**Band gaps across crystals of space group Imm2**

Below are calculated band gaps for 9 crystals of space group Imm2. Method: RPBE, program: GPAW. Before these calculations, the structures had been relaxed with PBE. The mean atomic mass is simply taken from each formula and isn't part of the calculated results.

```
crystal	mean atomic mass (u)	band gap (eV)
TiAl2Co2W	67.3	0.00
LiRh3	78.9	0.00
TiAl2Ni2W	67.2	0.00
In5AsP4	77.3	0.31
Si4Ge5Sn	59.4	0.35
LiAgPdO2	50.6	0.74
Ga5AsP4	54.7	1.39
Al5AsP4	33.4	1.52
Mg3Se2S	43.8	2.86
```

- As a rule, though with exceptions, the mean atomic mass is lower where the band gap is larger.
- In5AsP4 and TiAl2Ni2W go against this. In5AsP4 has the larger band gap of the two (0.31 eV against 0.00 eV), yet its mean atomic mass is higher: 77.3 u against 67.2 u.
- Going down the group in Al5AsP4 1.52 eV, Ga5AsP4 1.39 eV, In5AsP4 0.31 eV, the band gap falls at each step.

One thing to remember: RPBE tends to underestimate band gaps relative to measurement.